**Mean nearest-neighbour distance and density computed for a set of crystals that contain phosphorus**

Below are the calculated mean nearest-neighbour distance and density of 14 crystals that contain phosphorus. The calculations used PET-OMAD-S as implemented in UPET 0.3.1. The mean atomic mass in the table comes from the formula of each crystal rather than from the calculations.

```
crystal             mean atomic mass (u)  mean nearest-neighbour distance (Å)  density (g/cm³)
In2AsP (P4/nmm)                     83.9                               2.7292            6.486
Ga3InAs3P (Pmm2)                    72.5                               2.4265            5.154
AlGaIn4P6 (P3m1)                    61.8                               2.4619            4.337
Ti2PBr (P-6m2)                      51.7                               2.5066            5.270
Ga4As3P (Amm2)                      66.8                               2.4040            5.038
GaAlP2 (F-43m)                      39.7                               2.3600            3.246
Zn3P2 (Ia-3)                        51.6                               2.3509            4.783
Ta2AsP (Pmm2)                      116.9                               2.5365           11.916
AlGa2In3P6 (Cm)                     58.1                               2.4033            4.238
ZnCdP4 (F222)                       50.3                               2.3009            4.215
Al3Ga2P5 (R3m)                      37.5                               2.3611            3.066
Al4Ga3InAs2P6 (Cm)                  48.0                               2.3830            3.701
PtP2 (Pa-3)                         85.7                               2.2548            9.241
Al12Sb3As8P (Cm)                    55.0                               2.4657            3.790
```

In most pairs of crystals, the one with the higher density also has the higher mean atomic mass. The comparison of Ti2PBr with AlGaIn4P6 runs against the tendency: the density of Ti2PBr is higher (5.270 g/cm³ against 4.337 g/cm³), whereas its mean atomic mass is lower (51.7 u against 61.8 u). Each atom in AlGaIn4P6 occupies more volume than in Ti2PBr, 23.671 Å³ against 16.276 Å³. Since density is the mean atomic mass divided by this volume, the larger volume makes AlGaIn4P6 the less dense of the two despite its heavier atoms. The same kind of deviation appears for Zn3P2 and AlGa2In3P6. With 4.783 g/cm³, Zn3P2 has the higher density of the two (against 4.238 g/cm³ for AlGa2In3P6), and yet its mean atomic mass of 51.6 u is lower than the value of 58.1 u for AlGa2In3P6. The lower density of AlGa2In3P6 compared with Zn3P2 comes entirely from the space its atoms occupy. Its volume per atom is 22.747 Å³, while that of Zn3P2 is 17.920 Å³, and this difference is large enough to offset the heavier atoms of AlGa2In3P6. Among these crystals, Ta2AsP has the highest density, 11.916 g/cm³, and Al3Ga2P5 has the lowest, 3.066 g/cm³.